Comparing crystals that contain gallium by bulk modulus, band gap, mean nearest-neighbour distance and density

Using PBEsol in the unnamed code, we calculated the bulk modulus, band gap, mean nearest-neighbour distance and density of 18 crystals that contain gallium, and the results are collected in the table below.

| crystal | bulk modulus (GPa) | band gap (eV) | mean nearest-neighbour distance (Å) | density (g/cm³) |
|---|---|---|---|---|
| ZnAlGaO4 (Imma) | 193.8 | 3.164 | 1.9361 | 5.4 |
| Na2GaInS4 (I-4) | 31.9 | 2.229 | 2.4237 | 3.1 |
| AlGaInN3 (Cc) | 174.1 | 1.665 | 1.9446 | 5.7 |
| Ga3AlN4 (R-3m) | 240.4 | 1.281 | 2.0808 | 6.7 |
| Sc3GaP4 (Cm) | 68.8 | 1.274 | 2.4552 | 2.8 |
| Na2GaCoO4 (C2/m) | 136.7 | 1.074 | 2.0437 | 5.1 |
| GaAl3As4 (P3m1) | 71.5 | 1.063 | 2.4529 | 4.1 |
| AlGaAg2O4 (P-3m1) | 163.3 | 0.867 | 1.9901 | 6.8 |
| YGa2InN4 (P3m1) | 142.1 | 0.768 | 2.0306 | 5.9 |
| MgBe9Ga2 (P-62m) | 85.4 | 0.000 | 2.2955 | 3.1 |
| Ga4In4Bi3SbAs4 (R3m) | 49.0 | 0.000 | 2.5647 | 6.3 |
| Ga3InSb4 (P3m1) | 47.9 | 0.000 | 2.6718 | 5.6 |
| Mg2Be9Ga (P-62m) | 84.1 | 0.000 | 2.2934 | 2.5 |
| Al3GaPt2 (Pn-3m) | 139.5 | 0.000 | 2.5537 | 8.8 |
| AlGa3Sb3As (Cm) | 55.2 | 0.000 | 2.5528 | 5.2 |
| GaCuSe2 (P-4m2) | 71.1 | 0.000 | 2.3894 | 5.6 |
| Sr3GaO (Pm-3m) | 42.2 | 0.000 | 2.7449 | 4.4 |
| Ga8As4P3N (R3m) | 80.1 | 0.000 | 2.2628 | 5.0 |

For mean nearest-neighbour distance, Sr3GaO sits at the upper end of the table with 2.7449 Å and ZnAlGaO4 at the lower end with 1.9361 Å. As a loose trend, the bulk modulus is lower in those crystals whose mean nearest-neighbour distance is larger. One pair that breaks the pattern is Al3GaPt2 and GaCuSe2. Although Al3GaPt2 has a larger mean nearest-neighbour distance (2.5537 Å, compared with 2.3894 Å for GaCuSe2), its bulk modulus is higher (139.5 GPa, compared with 71.1 GPa). With a mean nearest-neighbour distance of 2.5537 Å, Al3GaPt2 nearly matches AlGa3Sb3As at 2.5528 Å, yet the two part company on bulk modulus, with 139.5 GPa and 55.2 GPa.